This table holds the minimum direct gap, mean nearest-neighbour distance and density of 7 crystals that contain sulfur. The numbers come from LDA+SOC calculations run in VASP.

| crystal | structure | minimum direct gap (eV) | mean nearest-neighbour distance (Å) | density (g/cm³) |
|---|---|---|---|---|
| SnS2 | CdI2 type | 1.6 | 2.561 | 4.7 |
| SiS2 | P4_2/nmc | 1.7 | 2.145 | 2.6 |
| HfS2 | CdI2 type | 1.5 | 2.511 | 6.5 |
| SnS | rock salt | 0.2 | 2.848 | 5.4 |
| SnS2 | P4_2/nmc | 0.7 | 2.410 | 4.2 |
| Li2S | antifluorite | 4.3 | 2.421 | 1.7 |
| GeS2 | P4_2/nmc | 1.1 | 2.231 | 3.6 |

Compare the density and mean nearest-neighbour distance columns. Mostly, where the density is higher, the mean nearest-neighbour distance is larger too. The trend is not strict. For GeS2 the density is 3.6 g/cm³, for Li2S it is 1.7 g/cm³. So GeS2 has the higher density. But the mean nearest-neighbour distance of GeS2 (2.231 Å) is smaller than that of Li2S (2.421 Å). In the series SiS2 2.145 Å, GeS2 2.231 Å, SnS2 (P4_2/nmc) 2.410 Å, one element is replaced by the next one down its group. Each time, the mean nearest-neighbour distance increases.